# Crystals of space group P6_3/mmc: computed density, mean nearest-neighbour distance and density of states near the Fermi level

This entry collects density, mean nearest-neighbour distance and density of states near the Fermi level of 15 crystals of space group P6_3/mmc, each obtained with r2SCAN in the unnamed code.

```
crystal  density (g/cm³)  mean nearest-neighbour distance (Å)  DOS within 0.2 eV of the Fermi level (states/eV per atom)
Rh                 12.44                               2.6874                                                       1.44
Ti2In               6.34                               2.7696                                                       1.19
Ir                 22.43                               2.7191                                                       0.95
CuAgN               7.99                               2.1913                                                       0.60
Ni3Si               8.13                               2.4280                                                       0.58
NbPt3              17.99                               2.7585                                                       0.58
YGaPt2             12.22                               2.6999                                                       0.50
ThCd3               9.51                               3.1123                                                       0.48
TiP                 4.23                               2.4638                                                       0.38
Zr2SnC              7.19                               2.5114                                                       0.37
Ta2GaC             13.01                               2.3334                                                       0.36
Zn3Pt2             11.46                               2.5462                                                       0.33
WMoN2              12.73                               2.1667                                                       0.33
Pt2Sn3             11.48                               2.7304                                                       0.31
ZrNi3               8.65                               2.4991                                                       0.25
```

The table gives no sign of a systematic relation between density and mean nearest-neighbour distance. The densities span 4.23 g/cm³ (TiP) to 22.43 g/cm³ (Ir).